Films with (110) faces: band gap, electron affinity and ionisation energy

All values below are calculated results, not measurements: band gap, electron affinity and ionisation energy of 9 films with (110) faces, obtained with PBE+D3(BJ) using VASP. The structures had been relaxed with PBEsol beforehand.

```json
[
  {"crystal": "Na2BrCl(110)", "crystal structure": "P4/mmm", "film": "5.8 Å", "band gap (eV)": 4.73, "electron affinity (eV)": 1.951, "ionisation energy (eV)": 6.7},
  {"crystal": "KF(110)", "crystal structure": "rock salt", "film": "9.4 Å", "band gap (eV)": 4.65, "electron affinity (eV)": 0.939, "ionisation energy (eV)": 5.6},
  {"crystal": "CsRbCl2(110)", "crystal structure": "P4/mmm", "film": "13.5 Å", "band gap (eV)": 4.63, "electron affinity (eV)": 1.114, "ionisation energy (eV)": 5.7},
  {"crystal": "CsI(110)", "crystal structure": "CsCl type", "film": "6.4 Å", "band gap (eV)": 3.52, "electron affinity (eV)": 1.472, "ionisation energy (eV)": 5.0},
  {"crystal": "C(110)", "crystal structure": "diamond", "film": "3.8 Å, H-capped", "band gap (eV)": 2.73, "electron affinity (eV)": 1.113, "ionisation energy (eV)": 3.8},
  {"crystal": "ZnTe(110)", "crystal structure": "zinc blende", "film": "19.3 Å", "band gap (eV)": 1.60, "electron affinity (eV)": 3.498, "ionisation energy (eV)": 5.1},
  {"crystal": "MgZnO2(110)", "crystal structure": "P4/mmm", "film": "10.6 Å", "band gap (eV)": 1.30, "electron affinity (eV)": 3.157, "ionisation energy (eV)": 4.5},
  {"crystal": "GaAs(110)", "crystal structure": "zinc blende", "film": "22.0 Å", "band gap (eV)": 0.74, "electron affinity (eV)": 4.123, "ionisation energy (eV)": 4.9},
  {"crystal": "GeSn(110)", "crystal structure": "zinc blende", "film": "10.8 Å, H-capped", "band gap (eV)": 0.52, "electron affinity (eV)": 3.889, "ionisation energy (eV)": 4.4}
]
```

Sorting by band gap roughly sorts by ionisation energy as well, with a larger band gap usually meaning a higher ionisation energy. C(110) goes against this: its band gap is larger than that of GaAs(110) (2.73 eV against 0.74 eV), yet its ionisation energy is lower (3.8 eV against 4.9 eV). Ionisation energy ranges from 3.8 eV for C(110) to 6.7 eV for Na2BrCl(110).